## Computed values of formation energy and lattice parameter a for crystals with the cubic perovskite structure

The table lists the formation energy and lattice parameter a of 11 crystals with the cubic perovskite structure, as calculated with MACE-MPA-0 in MACE. Unlike the other columns, the mean atomic mass is not calculated but taken from the formula.

```
crystal  formation energy (eV/atom)  a (Å)  mean atomic mass (u)
CaNiH3                       -0.535  3.540                 20.36
SrHfS3                       -1.694  4.965                 72.46
SrPbO3                       -1.769  4.287                 68.56
GeSiO3                       -1.816  3.624                 29.74
SrSnO3                       -2.339  4.109                 50.87
SrGeO3                       -2.351  3.854                 41.65
ZrSnO3                       -2.410  4.188                 51.59
NaTaO3                       -2.799  3.983                 50.39
CaNbO3                       -2.805  4.038                 36.20
SrSiO3                       -2.873  3.692                 32.74
CaTiO3                       -3.231  3.889                 27.19
```

The lattice parameter a is largest for SrHfS3, at 4.965 Å, and smallest for CaNiH3, at 3.540 Å. The lattice parameter a broadly follows the mean atomic mass: where the mean atomic mass is higher, the lattice parameter a is mostly larger too. An exception is found in SrSiO3 and CaTiO3: although the mean atomic mass of SrSiO3 is higher (32.74 u against 27.19 u), its lattice parameter a is smaller than that of CaTiO3 (3.692 Å against 3.889 Å).